Data set: transverse speed of sound, longitudinal speed of sound and elastic constant C12 of crystals that contain hydrogen

Each row holds one of 9 crystals that contain hydrogen, with its transverse speed of sound, longitudinal speed of sound and elastic constant C12 as calculated by SevenNet-0 in SevenNet 0.13.0.

```
crystal	structure	transverse speed of sound (km/s)	longitudinal speed of sound (km/s)	C12 (GPa)
BaInH3	cubic perovskite	0.93	2.7	25.5
ThCu2H2	P6/mmm	1.84	4.2	98.2
K2MgH4	I4/mmm	3.44	5.8	16.7
ThCo2H2	P6/mmm	1.51	4.0	121.2
NdHS	P4/nmm	2.72	5.1	68.3
CsKPbH6O6	R3	1.33	2.8	14.5
ThNi2H2	P6/mmm	1.73	4.2	163.5
CsKGeH6O6	R3	1.35	3.1	18.1
BaAlGaH2O3	P-62c	2.68	5.2	84.6
```

ThNi2H2 has the highest elastic constant C12 in the table, at 163.5 GPa, and CsKPbH6O6 has the lowest, at 14.5 GPa. The elastic constant C12 varies without any clear dependence on the longitudinal speed of sound. Averaged over the 3 crystals that contain thorium, the elastic constant C12 comes to 127.6 GPa. The other crystals give a mean of 37.9 GPa.

These results describe crystals that may or may not be made in practice, and some of them exist only on paper.